Calculated ionisation energy, band gap and surface energy of films that contain arsenic

This table lists the ionisation energy, band gap and surface energy of 8 films that contain arsenic. All values were calculated with PBEsol in VASP 6.6.1.

| crystal | crystal structure | film | ionisation energy (eV) | band gap (eV) | surface energy (J/m²) |
|---|---|---|---|---|---|
| Ca3In2As4(001) | Pnnm | 8.7 Å | 4.1 | 0.417 | 0.8 |
| AlGaSbAs(11-20) | R3m | 10.5 Å | 4.8 | 0.473 | 0.6 |
| Al3SbAs2(11-20) | P3m1 | 8.3 Å | 5.1 | 0.814 | 0.7 |
| Al2Ga2SbAsP2(010) | Cm | 8.0 Å | 5.2 | 0.949 | 0.7 |
| AlTlAsP(11-20) | P3m1 | 8.2 Å | 5.2 | 0.969 | 0.4 |
| AlGa2SbAs2(010) | Imm2 | 4.1 Å | 5.0 | 1.045 | 0.5 |
| Al2Ga3AsP4(010) | Cm | 3.9 Å | 5.7 | 1.843 | 0.7 |
| YAsO4(001) | I4_1/a | 5.6 Å | 7.4 | 3.767 | 0.8 |

Which crystal has the largest band gap? It is YAsO4(001), at 3.767 eV. The smallest belongs to Ca3In2As4(001), at 0.417 eV. The band gap and the ionisation energy tend to rise together in this table. A crystal with a larger band gap will most often have a higher ionisation energy. A few may break the pattern. The trend does not hold for every pair. Compare AlGa2SbAs2(010) with Al2Ga2SbAsP2(010). The band gap of AlGa2SbAs2(010) is 1.045 eV, that of Al2Ga2SbAsP2(010) is 0.949 eV. But the ionisation energy of AlGa2SbAs2(010) is lower, at 5.0 eV against 5.2 eV. Split the table in two. The 4 crystals that contain antimony have a mean band gap of 0.820 eV. The others have a mean of 1.749 eV.